## Crystals of four elements: calculated bulk modulus and transverse speed of sound

For 11 crystals of four elements, the bulk modulus and transverse speed of sound were calculated with UPET at the PET-OMat-S level. The results are given in the table.

| crystal | structure | bulk modulus (GPa) | transverse speed of sound (km/s) |
|---|---|---|---|
| Y2Sc3In3N8 | Pm | 162.8 | 4.1 |
| V2Mo8Si3Ge3 | C2 | 216.4 | 3.6 |
| W2MoSi4Ge2 | C2 | 191.4 | 3.5 |
| ScAlIn2N4 | Pm | 136.1 | 3.4 |
| Mn2Co2Ni3Pd | Pmm2 | 158.9 | 2.8 |
| Ga5InAs5P | Cm | 58.4 | 2.7 |
| VZn2AsO7 | C2/m | 110.3 | 2.6 |
| AlGaBiP | Pmm2 | 52.6 | 2.4 |
| MgSiSbAs | P-4 | 46.0 | 2.3 |
| NiCu4AgBi2 | Pm | 90.6 | 1.6 |
| ZnCd2Hg2Te5 | Imm2 | 34.6 | 1.5 |

Among the crystals listed, the transverse speed of sound is highest for Y2Sc3In3N8, at 4.1 km/s, and lowest for ZnCd2Hg2Te5, at 1.5 km/s. The bulk modulus and the transverse speed of sound are found to rise together in most cases. Not every pair fits. For NiCu4AgBi2 the bulk modulus is 90.6 GPa and the transverse speed of sound is 1.6 km/s. For AlGaBiP they are 52.6 GPa and 2.4 km/s. The transverse speed of sound of NiCu4AgBi2 is lower, although its bulk modulus is higher.